**Crystals that contain selenium: calculated formation energy, effective electron mass and elastic constant C33**

Using the unnamed code at the PBE+D3(BJ) level, I obtained the formation energy, effective electron mass and elastic constant C33 for 11 crystals that contain selenium, as tabulated below.

| crystal | formation energy (eV/atom) | electron mass (mₑ) | C33 (GPa) |
|---|---|---|---|
| InSe (R3m) | -0.48 | 0.064 | 35 |
| In4Se3S (R3m) | -0.50 | 0.072 | 35 |
| In4Se3S (P3m1) | -0.50 | 0.087 | 37 |
| Ga3InSe4 (P3m1) | -0.52 | 0.097 | 35 |
| Ga3InSe2S2 (P3m1) | -0.60 | 0.136 | 38 |
| BiSbSe2S (R3m) | -0.34 | 0.258 | 43 |
| Al2TeSe (R3m) | -0.44 | 0.357 | 34 |
| ZrSnSe2S2 (P3m1) | -0.97 | 0.434 | 38 |
| W2TeSe3 (P-3m1) | -0.42 | 0.492 | 69 |
| Hf2SeS3 (P3m1) | -1.60 | 0.539 | 44 |
| ScBiTe2Se (R3m) | -0.82 | 0.629 | 65 |

In general, the effective electron mass is larger where the elastic constant C33 is higher, although the trend is not strict. Compare In4Se3S (P3m1) and Al2TeSe. The elastic constant C33 of In4Se3S (P3m1) is higher (37 GPa against 34 GPa), but its effective electron mass is smaller (0.087 mₑ against 0.357 mₑ), contrary to the tendency. Among the crystals, 5 contain indium. Their mean effective electron mass is 0.091 mₑ, compared with 0.452 mₑ for the others. The effective electron mass ranges from 0.064 mₑ for InSe to 0.629 mₑ for ScBiTe2Se.